### A table of band gap and effective hole mass for crystals of 5 elements

The table lists the band gap and effective hole mass of 11 crystals of 5 elements, calculated with PBEsol in VASP 6.6.1. The column of mean atomic mass is fixed by the composition and does not depend on the calculations.

```
crystal,mean atomic mass (u),band gap (eV),hole mass (mₑ)
Mg2ZrHfTi2O10 (Cm),35.9,3.058,3.06
NaLiLa2Sn4O12 (Pm),48.7,2.270,2.57
HfSi2Ge4SnO16 (C2/m),37.5,2.131,1.50
Na4Zn4SiSe2C (I4mm),46.0,0.875,1.35
SrCaTiSnO6 (Pmmm),39.0,2.902,1.09
BeCu2SiSeS3 (Cm),42.4,1.197,0.49
Y2ScAlInN5 (Imm2),43.5,0.761,0.45
ScAl4Ga2InP8 (Pm),40.9,1.022,0.38
BaSrCa2Sb2O (Imm2),80.7,0.604,0.20
AlGa4InAs5P (Cm),68.9,0.516,0.10
Rb3Ge3I6BrCl2 (Cm),92.4,0.475,0.06
```

Ordered by effective hole mass, the crystals fall roughly into the same order of band gap. HfSi2Ge4SnO16 is an exception: its effective hole mass is larger than that of SrCaTiSnO6 (1.50 mₑ against 1.09 mₑ), yet its band gap is smaller (2.131 eV against 2.902 eV). The smallest band gap, 0.475 eV, belongs to Rb3Ge3I6BrCl2, and the largest, 3.058 eV, to Mg2ZrHfTi2O10. A mean band gap of 2.193 eV is found for the 5 crystals that contain oxygen, compared with 0.808 eV for all others.